# Calculated band gap, ionisation energy and electron affinity for sheets that contain germanium

The table below lists the band gap, ionisation energy and electron affinity of 11 sheets that contain germanium, all calculated with r2SCAN+rVV10 in VASP. The geometries were not relaxed in this step, but earlier with PBE+D3(BJ).

| crystal | form | band gap (eV) | ionisation energy (eV) | electron affinity (eV) |
|---|---|---|---|---|
| NaGeI3 | 2 layers | 2.861 | 6.185 | 3.324 |
| GeAsSe | single layer | 2.215 | 5.941 | 3.726 |
| CdGeI4 | 3 layers | 2.179 | 6.052 | 3.873 |
| GeS2 | 4 layers | 1.514 | 5.912 | 4.397 |
| GeSnS4 | 2 layers | 1.115 | 6.764 | 5.650 |
| SiGe2P3 | 2 layers | 1.054 | 5.192 | 4.138 |
| GeP | 3 layers | 0.718 | 4.964 | 4.246 |
| GeSn2Se6 | single layer | 0.596 | 6.108 | 5.512 |
| GeSn3Se8 | 2 layers | 0.504 | 6.165 | 5.661 |
| CrGeTe3 | single layer | 0.502 | 5.043 | 4.541 |
| GeSnSe4 | single layer | 0.444 | 6.047 | 5.603 |

The largest electron affinity belongs to GeSn3Se8 (5.661 eV). The smallest electron affinity belongs to NaGeI3 (3.324 eV). On the whole, the band gap goes down as the electron affinity goes up: where the electron affinity is larger, the band gap tends to be smaller. GeSnS4 and CrGeTe3 go against this. Although GeSnS4 has the larger electron affinity of the two, 5.650 eV against 4.541 eV, its band gap is larger, 1.115 eV against 0.502 eV. The 4 crystals that contain tin have a mean electron affinity of 5.606 eV, the others one of 4.035 eV.